For 10 crystals of space group P4/mmm, the Young's modulus, density and entropy at 298 K were calculated with PET-OMAD-S, using UPET 0.3.1, and the results are collected in the following table.

```
crystal   Young's modulus (GPa)  density (g/cm³)  entropy at 298 K (J/(K·mol of atoms))
TiZnIr2                  193.76             14.9                                   33.1
CuPt                     169.71             16.2                                   37.0
ZrInN2                   235.24              7.8                                   23.1
PdIr                     329.96             17.5                                   34.8
La2PS                     70.32              5.5                                   35.7
AgPt                     154.99             16.1                                   39.9
MgCdO2                   181.87              6.1                                   24.6
ZrTiN2                   366.74              6.5                                   17.8
Sr2CaBiN                  93.00              5.6                                   38.4
Hf2CN                    416.63             13.5                                   20.8
```

Of the crystals listed, AgPt has the highest entropy at 298 K, at 39.9 J/(K·mol of atoms), and ZrTiN2 the lowest entropy at 298 K, at 17.8 J/(K·mol of atoms). The entropy at 298 K and the Young's modulus move in opposite directions in most cases, though not in every pair of crystals. PdIr departs from this trend. Its entropy at 298 K is higher than that of MgCdO2 (34.8 J/(K·mol of atoms) against 24.6 J/(K·mol of atoms)), yet its Young's modulus is higher (329.96 GPa against 181.87 GPa). A mean entropy at 298 K of 25.0 J/(K·mol of atoms) is found for the 4 crystals that contain nitrogen, as against 34.2 J/(K·mol of atoms) for the rest of the table.